Below are the maximum zone-centre phonon frequency without LO shift, band gap and volume per atom of 13 crystals that contain germanium. All values come from r2SCAN calculations run in the unnamed code.

```
crystal,"max. phonon at Γ, no LO shift (cm⁻¹)",band gap (eV),volume per atom (Å³)
RuMoGe (P-6m2),288.2,0.00,14.487
NbGe2 (I4/mmm),214.2,0.00,16.265
Ge2TeS (P4/mmm),112.0,0.00,23.459
HfSi4Ge5 (I-4m2),395.9,0.00,22.696
Ge3Sn (P-4m2),263.1,0.00,25.784
TiMoGe (P3m1),287.8,0.00,16.535
Ru4Si3Ge (R3),436.0,0.24,13.341
TiGe (zinc blende),259.5,0.43,24.667
ZrSi5Ge6 (C2),393.9,0.60,22.690
Ge3P4 (P31c),402.4,0.63,22.046
ZrGeO4 (P-4m2),712.9,1.73,10.667
Hf3GeO8 (Pmmm),860.4,2.23,11.828
GeN2 (Pa-3),983.7,2.96,8.532
```

The band gap and the maximum zone-centre phonon frequency without LO shift tend to rise together: a larger band gap usually goes with a higher maximum zone-centre phonon frequency without LO shift. TiGe and HfSi4Ge5 go against this tendency. The band gap of TiGe is larger (0.43 eV against 0.00 eV), yet its maximum zone-centre phonon frequency without LO shift is lower: 259.5 cm⁻¹ against 395.9 cm⁻¹.